The table below lists formation energy and minimum direct gap for 15 crystals that contain tin, calculated with r2SCAN in GPAW. Unlike the other columns, mean atomic mass follows from the formula and was not calculated.

<table>
<tr><th>crystal</th><th>structure</th><th>mean atomic mass (u)</th><th>formation energy (eV/atom)</th><th>minimum direct gap (eV)</th></tr>
<tr><td>Ba3Ti2SnO9</td><td>P4/mmm</td><td>51.36</td><td>-3.059</td><td>2.386</td></tr>
<tr><td>Hf2SiSnO8</td><td>Pm</td><td>52.65</td><td>-2.945</td><td>3.550</td></tr>
<tr><td>HfSnO4</td><td>R-3m</td><td>60.20</td><td>-2.652</td><td>3.409</td></tr>
<tr><td>Mg4SiSnO8</td><td>P3m1</td><td>26.57</td><td>-2.624</td><td>3.737</td></tr>
<tr><td>KYSn2O6</td><td>P4/mmm</td><td>46.14</td><td>-2.293</td><td>3.127</td></tr>
<tr><td>HfCd4SnO8</td><td>P2/m</td><td>62.49</td><td>-1.919</td><td>1.539</td></tr>
<tr><td>MgSn2O3</td><td>Cmm2</td><td>51.62</td><td>-1.715</td><td>1.809</td></tr>
<tr><td>Tl2SnBr6</td><td>Fm-3m</td><td>111.88</td><td>-1.025</td><td>1.538</td></tr>
<tr><td>MgSnTeSe</td><td>Ima2</td><td>87.40</td><td>-0.634</td><td>0.519</td></tr>
<tr><td>CdAg2SnS4</td><td>I-42m</td><td>71.89</td><td>-0.468</td><td>0.619</td></tr>
<tr><td>CdSnSe2</td><td>P-4m2</td><td>97.27</td><td>-0.391</td><td>0.896</td></tr>
<tr><td>Si7SnC8</td><td>Cm</td><td>25.71</td><td>-0.134</td><td>2.053</td></tr>
<tr><td>ZnSnN2</td><td>P2_1/c</td><td>53.03</td><td>-0.026</td><td>0.483</td></tr>
<tr><td>Si2Ge3Sn</td><td>Cc</td><td>65.46</td><td>0.045</td><td>0.796</td></tr>
<tr><td>SiGeSn2</td><td>P-4m2</td><td>84.53</td><td>0.088</td><td>0.317</td></tr>
</table>

The minimum direct gap of Mg4SiSnO8 is the largest in the set (3.737 eV), and that of SiGeSn2 is the smallest (0.317 eV). As minimum direct gap goes up, formation energy mostly goes down: entries with a larger minimum direct gap usually show a lower formation energy. The tendency breaks for Mg4SiSnO8 and Ba3Ti2SnO9. Although the minimum direct gap of Mg4SiSnO8 (3.737 eV) is larger than that of Ba3Ti2SnO9 (2.386 eV), the formation energy of Mg4SiSnO8 (-2.624 eV/atom) is higher than that of Ba3Ti2SnO9 (-3.059 eV/atom).